Maximum gap near the Fermi level and maximum atomic spin moment for nitrogen vacancies

Listed are 9 nitrogen vacancies with their maximum gap near the Fermi level and maximum atomic spin moment, all computed at the r2SCAN level in the unnamed code. The structures used here are those relaxed with PBEsol.

| crystal | crystal structure | defect | max. gap near the Fermi level (eV) | max. spin moment of an atom (μB) |
|---|---|---|---|---|
| Ge3Sn3N8 | C2 | N vacancy (site 3 of 4), cell of 27 atoms | 0.48 | 0.089 |
| ZrHf2Sn3N8 | P1 | N vacancy (site 5 of 8), cell of 27 atoms | 0.63 | 0.097 |
| ZrHf2Si3N8 | P1 | N vacancy (site 8 of 8), cell of 27 atoms | 1.20 | 0.099 |
| TaNbAl2N4O2 | P1 | N vacancy (site 1 of 4), cell of 29 atoms | 1.51 | 0.143 |
| MgSiN2 | Pna2_1 | N vacancy (site 1 of 2), cell of 31 atoms | 1.78 | 0.071 |
| Al3GaIn2N6 | Cm | N vacancy (next to 3 Al and 1 Ga), cell of 35 atoms | 1.80 | 0.057 |
| GaAlN2 | P-4m2 | N vacancy, cell of 31 atoms | 2.38 | 0.068 |
| Al2GaN3 | Cmc2_1 | N vacancy (site 2 of 3), cell of 47 atoms | 2.48 | 0.069 |
| AlN | wurtzite | N vacancy, +2.4% biaxial strain in the (0001) plane, cell of 47 atoms | 3.09 | 0.028 |

The maximum atomic spin moment is largest for the N vacancy in TaNbAl2N4O2 and smallest for the N vacancy in AlN, at 0.143 μB and 0.028 μB. Crystals with a larger maximum atomic spin moment mostly have a smaller maximum gap near the Fermi level. The N vacancy in TaNbAl2N4O2 is an exception: its maximum atomic spin moment is larger than that of the N vacancy in Ge3Sn3N8 (0.143 μB against 0.089 μB), yet its maximum gap near the Fermi level is larger (1.51 eV against 0.48 eV). Another exception concerns the N vacancy in Al2GaN3, whose maximum atomic spin moment of 0.069 μB is larger than the 0.057 μB of the N vacancy in Al3GaIn2N6, but whose maximum gap near the Fermi level of 2.48 eV is larger than the 1.80 eV of the N vacancy in Al3GaIn2N6.